This table holds calculated values of the outward shift of the neighbours and density of states near the Fermi level for 10 point defects in crystals that contain titanium, obtained with r2SCAN in the unnamed code.

| crystal | crystal structure | defect | mean outward shift of neighbours (Å) | DOS within 0.4 eV of the Fermi level (states/eV per atom) |
|---|---|---|---|---|
| Zr2HfTiSi4 | Pm | Ti-on-Zr antisite (site 2 of 2), cell of 32 atoms | 0.0 | 0.321 |
| ZrTiSi4 | Amm2 | Si vacancy (site 4 of 4), cell of 29 atoms | 0.0 | 0.281 |
| ZrHfTiN3 | Imm2 | Ti-on-Hf antisite, cell of 30 atoms | 0.0 | 0.396 |
| TiTaSi4 | F222 | Ta vacancy, cell of 47 atoms | −0.1 | 0.290 |
| TiRuO4 | P-42_1m | Ti-on-Ru antisite, cell of 24 atoms | 0.0 | 0.403 |
| HfTiMo2Si4 | C2/m | Mo-on-Ti antisite, cell of 32 atoms | 0.0 | 0.380 |
| TiAlPt2 | P4/mmm | Al-on-Ti antisite, −1% biaxial strain in the (001) plane, cell of 48 atoms | 0.0 | 0.597 |
| Ti3WC4 | R-3m | C vacancy (next to 3 Ti and 3 W), cell of 31 atoms | 0.1 | 0.254 |
| Ti3Ta3Al2C4 | P-3m1 | Ti vacancy (3-fold site), cell of 47 atoms | 0.0 | 0.333 |
| ZrHf2TiN4 | C2/m | Ti-on-Zr antisite, cell of 32 atoms | 0.0 | 0.380 |

The Al-on-Ti antisite in TiAlPt2 has the highest density of states near the Fermi level in the table, 0.597 states/eV per atom, and the C vacancy in Ti3WC4 has the lowest, 0.254 states/eV per atom. Comparing the density of states near the Fermi level with the outward shift of the neighbours, we see no consistent pattern in this table.